Table of formation energy, bulk modulus and maximum zone-centre phonon frequency without LO shift for crystals that contain gallium

The formation energy, bulk modulus and maximum zone-centre phonon frequency without LO shift shown for these 16 crystals that contain gallium come from PBEsol calculations run in the unnamed code.

| crystal | formation energy (eV/atom) | bulk modulus (GPa) | max. phonon at Γ, no LO shift (cm⁻¹) |
|---|---|---|---|
| GaB2SbP2 (P3m1) | 0.037 | 108 | 717.7 |
| AlGa3PN3 (P3m1) | -0.548 | 146 | 702.8 |
| NbGaF6 (R-3) | -2.757 | 2 | 657.0 |
| GaCu2BS4 (I-42m) | -0.490 | 106 | 648.5 |
| Ga2In3N5 (Imm2) | -0.191 | 153 | 643.4 |
| Al2GaB2As5 (Imm2) | -0.084 | 90 | 604.4 |
| Ga2BSbAs2 (P3m1) | -0.046 | 78 | 603.0 |
| Sc2GaIn2N5 (Cm) | -0.730 | 196 | 591.1 |
| Al3Ga2InP6 (Pm) | -0.448 | 82 | 439.6 |
| GaIn2As2N (I-4m2) | -0.034 | 78 | 405.7 |
| AlGaInAs3 (P3m1) | -0.292 | 65 | 358.4 |
| AlGaInSb3 (P6_3mc) | -0.072 | 48 | 309.9 |
| Ti2GaPt2Sb (I-42d) | -0.846 | 153 | 284.9 |
| GaIn3Sb3P (Pmm2) | -0.088 | 50 | 277.7 |
| Ga2CuIr (P4/mmm) | -0.211 | 174 | 231.3 |
| GaAlSb2 (P4/mmm) | 0.026 | 67 | 209.8 |

The maximum zone-centre phonon frequency without LO shift does not follow the formation energy in any clear way here. Crystals that contain boron, 4 in number, average 643.4 cm⁻¹ in maximum zone-centre phonon frequency without LO shift. The remaining ones average 426.0 cm⁻¹. The highest maximum zone-centre phonon frequency without LO shift is found for GaB2SbP2 and the lowest for GaAlSb2, with 717.7 cm⁻¹ and 209.8 cm⁻¹.